# Calculated effective electron mass and volume per atom for crystals that contain barium

The following table contains calculated values: the effective electron mass and volume per atom of 11 crystals that contain barium, obtained with PBE in SIESTA. The mean atomic mass follows from the formula and is therefore not a calculated result.

\begin{tabular}{lrrrr}
\hline
crystal & structure & mean atomic mass (u) & electron mass (mₑ) & volume per atom (Å³) \\
\hline
Ba2ZrSnO6 & P4/mmm & 58 & 0.28 & 15.06 \\
Ba2ZrPbO6 & Fm-3m & 67 & 0.35 & 15.85 \\
BaCaSeO & P4/mmm & 68 & 0.39 & 25.73 \\
Ba3TaNbO8 & R3m & 63 & 0.43 & 18.02 \\
Ba4I3ClF4 & I4mm & 87 & 0.55 & 28.29 \\
BaTiO3 & cubic perovskite & 47 & 0.59 & 13.08 \\
BaZr2PbO6 & Cmmm & 62 & 0.60 & 14.83 \\
Ba2NF & P-3m1 & 77 & 0.64 & 22.99 \\
BaZr2SnO6 & Pmm2 & 53 & 0.77 & 15.07 \\
BaCaZr2O6 & Amm2 & 46 & 0.77 & 14.81 \\
BaTiO3 & Amm2 & 47 & 0.84 & 13.47 \\
\hline
\end{tabular}

Of the crystals listed, Ba4I3ClF4 has the largest volume per atom, 28.29 Å³, and BaTiO3 (cubic perovskite) the smallest, 13.08 Å³. On the whole, the crystals with the higher mean atomic mass are also those with the larger volume per atom. BaZr2PbO6 and BaZr2SnO6 form an exception: with mean atomic mass values of 62 u and 53 u, the volume per atom of BaZr2PbO6 (14.83 Å³) is smaller than that of BaZr2SnO6 (15.07 Å³). Although the mean atomic mass is almost equal for Ba2ZrPbO6 (67 u) and BaCaSeO (68 u), the volume per atom differs markedly, at 15.85 Å³ against 25.73 Å³.